Here we give calculated maximum gap near the Fermi level, distance to the site's neighbours and change in volume per atom for 11 niobium-doped crystals. All values come from PBE+D3(BJ) runs in the unnamed code.

```
crystal    crystal structure                      defect  max. gap near the Fermi level (eV)  mean distance to neighbours (Å)  change in volume (%)
CrO3                    Ama2  Nb-doped, cell of 32 atoms                               1.280                            1.869                   0.8
HfTiCl8                   P2  Nb-doped, cell of 40 atoms                               2.334                            2.436                   0.7
W4SeS7                  P3m1  Nb-doped, cell of 48 atoms                               0.527                            2.436                   0.1
W2MoS6                    Cm  Nb-doped, cell of 36 atoms                               0.788                            2.443                  -0.2
WMoSeS3                 P3m1  Nb-doped, cell of 24 atoms                               0.537                            2.444                   0.3
MoSeS                  P-6m2  Nb-doped, cell of 24 atoms                               0.578                            2.447                   0.4
ZrHfS4                 P-3m1  Nb-doped, cell of 54 atoms                               0.467                            2.484                  -1.0
WMoSe2S2                P3m1  Nb-doped, cell of 48 atoms                               0.247                            2.496                   0.1
W2Se3S                  P3m1  Nb-doped, cell of 24 atoms                               0.659                            2.507                   0.5
WMoTe2Se2               P3m1  Nb-doped, cell of 24 atoms                               0.215                            2.661                   0.4
WTeSe                  P-6m2  Nb-doped, cell of 24 atoms                               0.472                            2.761                   1.0
```

Across the table, maximum gap near the Fermi level and distance to the site's neighbours mostly move in opposite directions, a larger maximum gap near the Fermi level usually meaning a smaller distance to the site's neighbours. Despite a maximum gap near the Fermi level of 0.659 eV, larger than the 0.527 eV of Nb-doped W4SeS7, Nb-doped W2Se3S has a distance to the site's neighbours of 2.507 Å, which is larger than the 2.436 Å of Nb-doped W4SeS7. The 7 crystals that contain selenium have a mean maximum gap near the Fermi level of 0.462 eV, the others 1.217 eV. The largest maximum gap near the Fermi level in the table belongs to Nb-doped HfTiCl8 (2.334 eV), the smallest to Nb-doped WMoTe2Se2 (0.215 eV).